**Overview of outward shift of the neighbours, defect formation energy and maximum shift of a host atom in point defects in crystals that contain aluminium**

For 13 point defects in crystals that contain aluminium, the outward shift of the neighbours, defect formation energy and maximum shift of a host atom were calculated with MACE-MPA-0 using MACE 0.3.16, and the results are given below.

```
crystal     crystal structure                                                                  defect  mean outward shift of neighbours (Å)  defect formation energy (eV)  max. shift of a host atom (Å)
ScAl3N4                  Pmm2                                            Sc vacancy, cell of 31 atoms                                  0.22                         8.134                          0.263
Al3NiAg2               P4/mmm                                     Al-on-Ni antisite, cell of 24 atoms                                  0.11                         2.183                          0.113
Al2Ga2As3P               P3m1              As-on-Al antisite (next to 1 As and 3 P), cell of 32 atoms                                  0.09                         2.083                          0.123
AlGaInAs3                  Pm                       As-on-Ga antisite (site 2 of 2), cell of 24 atoms                                  0.06                         1.627                          0.137
MnAl4Cu                  I422                                     Al-on-Cu antisite, cell of 24 atoms                                  0.05                         0.643                          0.113
NbAl3                  I4/mmm                       Nb-on-Al antisite (site 2 of 2), cell of 36 atoms                                  0.01                         1.061                          0.040
Al2Rh                  P4/mmm                                            Rh vacancy, cell of 23 atoms                                 -0.04                         0.666                          0.062
AlP                 NiAs type                                      P-on-Al antisite, cell of 72 atoms                                 -0.06                         1.026                          0.060
Al5Sb2P3                  R3m                       Al-on-Sb antisite (site 2 of 2), cell of 40 atoms                                 -0.09                         1.473                          0.118
ZnAl4CdO8                  Cm                               O vacancy (site 8 of 8), cell of 27 atoms                                 -0.10                         3.030                          0.453
ScAl2GaN4                P3m1                     N vacancy (next to 3 Ga and 1 Sc), cell of 31 atoms                                 -0.12                         2.699                          0.190
InAlSb2                 P-4m2                                     Al-on-Sb antisite, cell of 32 atoms                                 -0.13                         1.341                          0.209
GaAlAs2                  P3m1  Al vacancy, −0.8% biaxial strain in the (0001) plane, cell of 35 atoms                                 -0.26                         3.023                          0.278
```

The maximum shift of a host atom ranges from 0.040 Å for the Nb-on-Al antisite in NbAl3 to 0.453 Å for the O vacancy in ZnAl4CdO8. Most crystals with a larger maximum shift of a host atom also show a higher defect formation energy, although the pattern is not strict. The tendency does not hold for the Al-on-Sb antisite in InAlSb2 and the Al-on-Ni antisite in Al3NiAg2. With 0.209 Å against 0.113 Å, the Al-on-Sb antisite in InAlSb2 leads in maximum shift of a host atom, while its defect formation energy of 1.341 eV is lower than the 2.183 eV of the Al-on-Ni antisite in Al3NiAg2. The Al-on-Cu antisite in MnAl4Cu and the Nb-on-Al antisite in NbAl3 also break the tendency: the Al-on-Cu antisite in MnAl4Cu has the larger maximum shift of a host atom, 0.113 Å compared with 0.040 Å, while its defect formation energy of 0.643 eV is lower than the 1.061 eV of the Nb-on-Al antisite in NbAl3.

All defects are neutral. Their energies are given for atoms exchanged with the pure elements.